**Calculated density of states near the Fermi level and outward shift of the neighbours for point defects in crystals that contain platinum**

We take 9 point defects in crystals that contain platinum and compare their density of states near the Fermi level and outward shift of the neighbours, calculated with PBEsol using VASP 6.6.1.

| crystal | crystal structure | defect | DOS within 0.4 eV of the Fermi level (states/eV per atom) | mean outward shift of neighbours (Å) |
|---|---|---|---|---|
| AlPt | P2_13 | Al-on-Pt antisite, cell of 32 atoms | 0.17 | 0.121 |
| PtSe2 | CdI2 type | Pt vacancy, cell of 26 atoms | 0.29 | 0.116 |
| HfPtSi2 | Pmn2_1 | Hf-on-Pt antisite, cell of 32 atoms | 0.35 | 0.079 |
| YPt2Si2 | P4/nmm | Si-on-Pt antisite (4-fold site), cell of 30 atoms | 0.36 | 0.055 |
| Pt2Si | I4/mmm | Pt-on-Si antisite, cell of 24 atoms | 0.39 | 0.115 |
| ScInPt | P-62m | In-on-Sc antisite, cell of 27 atoms | 0.52 | 0.001 |
| ZnPt3 | Cu3Au type | Pt-on-Zn antisite, cell of 32 atoms | 0.82 | 0.011 |
| Nb3Pt | Pm-3n | Pt-on-Nb antisite, cell of 32 atoms | 0.98 | -0.005 |
| PdPt | P4/mmm | Pd vacancy, −0.5% biaxial strain in the (001) plane, cell of 31 atoms | 1.46 | -0.055 |

On the whole, the crystals with a larger outward shift of the neighbours are the ones with a lower density of states near the Fermi level. Compare the Pt-on-Si antisite in Pt2Si and the Hf-on-Pt antisite in HfPtSi2. The outward shift of the neighbours of the Pt-on-Si antisite in Pt2Si is larger (0.115 Å against 0.079 Å), but its density of states near the Fermi level is higher (0.39 states/eV per atom against 0.35 states/eV per atom).